For 6 crystals that contain boron, the median optical transition energy, mean nearest-neighbour distance and formation energy were calculated with HSE06. The calculations were performed with VASP, and the results are collected in the table.

```
crystal,structure,median optical transition energy (eV),mean nearest-neighbour distance (Å),formation energy (eV/atom)
CuBSe2,I-42d,6.31,2.16,-0.2461
CuBSeS,I2_12_12_1,6.77,2.07,-0.3417
CuBSeS,P-4,6.80,2.08,-0.3393
B2AsP,P-4m2,6.99,1.99,-0.2934
CuBS2,I-42d,7.41,2.03,-0.4569
Mg3BN3,P4/mmm,9.09,1.75,-0.8914
```

The median optical transition energies and mean nearest-neighbour distances in the table are broadly anticorrelated: crystals with a higher median optical transition energy mostly show a smaller mean nearest-neighbour distance. An exception to this trend is CuBSeS (P-4): its median optical transition energy is higher than that of CuBSeS (I2_12_12_1) (6.80 eV vs 6.77 eV), yet its mean nearest-neighbour distance is larger (2.08 Å vs 2.07 Å).